**Net spin moments per atom for a set of crystals of space group Pmmm that contain platinum**

Below you will find 11 crystals of space group Pmmm that contain platinum, together with their net spin moments per atom. These numbers were calculated using FLEUR and PBE. Note for beginners: the structures were not relaxed with the same method. That step was done beforehand with PBEsol. Bear in mind that the mean atomic mass needs no calculation of this kind, since it comes straight from the formula.

```
crystal      net moment per atom (μB)  mean atomic mass (u)
FeNiPdPt                         1.15                   104
MnFePd5Pt                        1.08                   105
MnNiPdPt                         1.15                   104
Co2PdPt                          1.10                   105
Mn2Ni3Pt3                        1.15                   109
MnNi5PdPt                        0.83                    81
MnCoNi3Pt3                       1.03                   109
CoNi8Pt3                         0.67                    93
MnNi5CuPt                        0.71                    76
MnFe2Ni5Pt4                      1.19                   103
MnFeNi5Pt                        1.21                    75
```

Of the crystals in the table, MnFeNi5Pt has the largest net spin moment per atom, at 1.21 μB, and CoNi8Pt3 has the smallest, at 0.67 μB. If you compare the mean atomic mass with the net spin moment per atom, you will not find any clear pattern here.